### Crystals that contain copper and their volume per atom and minimum optical phonon frequency

The table lists the volume per atom and minimum optical phonon frequency of 14 crystals that contain copper, as calculated with PBEsol in VASP 6.6.1.

| crystal | structure | volume per atom (Å³) | min. optical phonon at Γ (cm⁻¹) |
|---|---|---|---|
| CuBi2 | I4/mcm | 23.322 | 12.2 |
| CuPb2BrO2 | R-3m | 21.927 | 29.3 |
| KCuAgI3 | Pmm2 | 32.389 | 29.7 |
| Cu2AgRh | P4/mmm | 13.181 | 37.0 |
| LiCuBr2 | Pmn2_1 | 23.030 | 37.6 |
| KCuTe | P6_3/mmc | 27.971 | 41.9 |
| CsCuO2 | Cmcm | 21.482 | 54.8 |
| In2Cu2Au | P3m1 | 17.516 | 62.8 |
| Cu3Se2 | P4mm | 16.207 | 70.8 |
| In2CuAu | P-3m1 | 20.037 | 96.6 |
| InCu3 | Cu3Au type | 13.650 | 110.9 |
| Cu3Ag | Cu3Au type | 12.726 | 134.4 |
| ZnNiCu2 | P4/mmm | 11.437 | 168.4 |
| AlCoCu | half-Heusler | 13.603 | 212.4 |

The volume per atom ranges from 11.437 Å³ for ZnNiCu2 to 32.389 Å³ for KCuAgI3. A general tendency is observed for the volume per atom to fall as the minimum optical phonon frequency rises. One departure is seen for In2CuAu, whose minimum optical phonon frequency of 96.6 cm⁻¹ is higher than the 37.0 cm⁻¹ of Cu2AgRh, while its volume per atom of 20.037 Å³ is larger than the 13.181 Å³ of Cu2AgRh. Nearly equal minimum optical phonon frequency (29.3 cm⁻¹ for CuPb2BrO2, 29.7 cm⁻¹ for KCuAgI3) does not imply similar volume per atom here, as the values of 21.927 Å³ and 32.389 Å³ show.